The table below lists 10 point defects in crystals that contain gallium with their maximum gap near the Fermi level and outward shift of the neighbours, all calculated with PBE in the unnamed plane-wave code.

```
crystal	crystal structure	defect	max. gap near the Fermi level (eV)	mean outward shift of neighbours (Å)
YScGaN3	P3m1	Y-on-Ga antisite, cell of 24 atoms	0.51	0.1
AlGa4In3P8	Pm	Ga-on-In antisite (site 2 of 3), cell of 32 atoms	1.00	-0.1
Al6GaAs2P5	R3m	As-on-P antisite (site 1 of 5), cell of 42 atoms	1.30	0.1
Ga3InO6	R3	O vacancy (site 2 of 2), cell of 39 atoms	1.49	-0.1
ScGa3O6	Cm	O vacancy (next to 2 Ga and 1 Sc), cell of 29 atoms	1.68	-0.1
AlGa3O6	Cm	O vacancy (site 3 of 6), cell of 39 atoms	1.96	0.0
GaAlN2	R-3m	Al vacancy, cell of 51 atoms	2.45	0.2
Al3GaO6	Cm	O vacancy (site 2 of 6), cell of 39 atoms	2.75	-0.1
LuAl2GaO6	R3	Al-on-Ga antisite, cell of 40 atoms	4.06	-0.1
Sc3GaO6	R-3	Sc-on-Ga antisite, cell of 40 atoms	4.13	0.1
```

The largest maximum gap near the Fermi level in the table belongs to the Sc-on-Ga antisite in Sc3GaO6 (4.13 eV). The smallest maximum gap near the Fermi level belongs to the Y-on-Ga antisite in YScGaN3 (0.51 eV). We find no clear connection between the outward shift of the neighbours and the maximum gap near the Fermi level in these crystals. For the 6 crystals that contain oxygen, the mean maximum gap near the Fermi level comes to 2.68 eV. The remaining crystals average 1.31 eV.